Calculations with MS2, run in VASP, supply the minimum direct gaps of the 10 crystals that contain phosphorus in the table. Before these calculations, the crystal structures had been relaxed with r2SCAN. Unlike the other columns, the mean atomic mass needs no calculation, since the formula fixes it.

| crystal | mean atomic mass (u) | minimum direct gap (eV) |
|---|---|---|
| AlBPN (P3m1) | 20.69 | 1.8 |
| NiSi3P4 (I-42m) | 33.36 | 0.7 |
| Al2InBP4 (P3m1) | 37.94 | 0.6 |
| Al6As4PN (Pm) | 42.21 | 0.3 |
| Al4Sb2AsP (Cm) | 57.17 | 1.0 |
| In2BAsP2 (I-4m2) | 62.89 | 0.4 |
| Ga8As5P3 (P2) | 64.08 | 1.4 |
| GaIn2P3 (P3m1) | 65.38 | 1.1 |
| Au3PS3 (R3c) | 102.58 | 2.2 |
| Ag6SbPTe6 (R3m) | 111.83 | 0.7 |

Knowing the minimum direct gap of a crystal here tells little about its mean atomic mass. Al6As4PN has the smallest minimum direct gap of the set and Au3PS3 the largest, with 0.3 eV and 2.2 eV.